Data set of defect formation energy and maximum shift of a host atom for point defects in crystals that contain carbon

Here you will find calculated values of the defect formation energy and maximum shift of a host atom for 12 point defects in crystals that contain carbon. The calculations were done with PBEsol in GPAW.

| crystal | crystal structure | defect | defect formation energy (eV) | max. shift of a host atom (Å) |
|---|---|---|---|---|
| SiC | Cmc2_1 | Si interstitial, +2% biaxial strain in the (11-20) plane, cell of 33 atoms | 9.0 | 0.2 |
| Si5Ge2C3 | Imm2 | Ge-on-Si antisite (site 3 of 3), cell of 30 atoms | 0.7 | 0.1 |
| SiSn3C4 | P-43m | Si-on-Sn antisite, cell of 32 atoms | -1.5 | 0.2 |
| HfTaNbC3 | P3m1 | Ta-on-Hf antisite, cell of 24 atoms | 0.8 | 0.0 |
| Si4GeC3 | P-43m | C-on-Ge antisite, cell of 32 atoms | -3.0 | 0.3 |
| C | diamond | H interstitial, cell of 55 atoms | 5.2 | 0.4 |
| Si2GeC | P1 | C-on-Si antisite (site 4 of 6), cell of 36 atoms | 3.0 | 0.4 |
| Hf2InC | P6_3/mmc | Hf-on-In antisite, cell of 32 atoms | 1.6 | 0.0 |
| Si4Ge3C | Amm2 | F interstitial, cell of 33 atoms | -3.5 | 1.0 |
| BAsC2 | Pmm2 | C-on-B antisite, +1% biaxial strain in the (100) plane, cell of 32 atoms | 2.6 | 0.1 |
| Ga2CS | R3m | S-on-C antisite, cell of 28 atoms | -0.7 | 0.4 |
| TiSi4C5 | P3m1 | C vacancy (site 3 of 5), cell of 39 atoms | 1.6 | 0.1 |

Of all crystals in the table, the Si interstitial in SiC has the highest defect formation energy (9.0 eV) and the F interstitial in Si4Ge3C the lowest (-3.5 eV). The defect formation energy does not follow the maximum shift of a host atom in any clear way here. Among the crystals, 4 contain germanium. Their mean defect formation energy is -0.7 eV, compared with 2.3 eV for the others.